Computed degree of spin polarisation near the Fermi level, formation energy and net spin moment per atom for a set of crystals of three elements

For 11 crystals of three elements, the degree of spin polarisation near the Fermi level, formation energy and net spin moment per atom were calculated with PBE, using the unnamed code. The table collects the results. The mean atomic mass is not a calculated result. It follows directly from the formula.

```
crystal    structure  degree of spin polarisation (%)  formation energy (eV/atom)  net moment per atom (μB)  mean atomic mass (u)
Mn3Fe3Sn2      P-6m2                             5.76                      0.0907                     1.498                 71.22
LiErTa      P6_3/mmc                            55.29                      0.4619                     0.835                118.38
PrPd2Sb2      I4/mmm                            80.32                     -0.7737                     0.475                119.45
TiAl2Ir       I4/mmm                            78.65                     -0.5989                     0.329                 73.51
TiAl2Co       I4/mmm                            67.31                     -0.2953                     0.329                 40.19
TiAl2Rh       I4/mmm                            78.94                     -0.5820                     0.323                 51.19
KFe2As2       I4/mmm                            64.54                     -0.2919                     0.315                 60.13
Rb2RuF6        P-3m1                           100.00                     -2.3362                     0.222                 42.89
TiVO4          I-4m2                            95.22                     -2.6583                     0.165                 27.13
CdCu3O4         P3m1                            20.27                     -0.4925                     0.153                 45.88
Zr2TiSe6        Immm                            62.25                     -0.9152                     0.065                 78.24
```

As a rule, though not without exceptions, a higher degree of spin polarisation near the Fermi level goes with a lower formation energy in this table. The tendency does not hold for TiAl2Rh and Zr2TiSe6. The degree of spin polarisation near the Fermi level of TiAl2Rh is higher (78.94 % against 62.25 %), but its formation energy is higher (-0.5820 eV/atom against -0.9152 eV/atom). Rb2RuF6 has the highest degree of spin polarisation near the Fermi level in the table, 100.00 %, and Mn3Fe3Sn2 has the lowest, at 5.76 %. The series TiAl2Co 67.31 %, TiAl2Rh 78.94 %, TiAl2Ir 78.65 % replaces one element by the next one down its group. The degree of spin polarisation near the Fermi level does not change in one direction along it.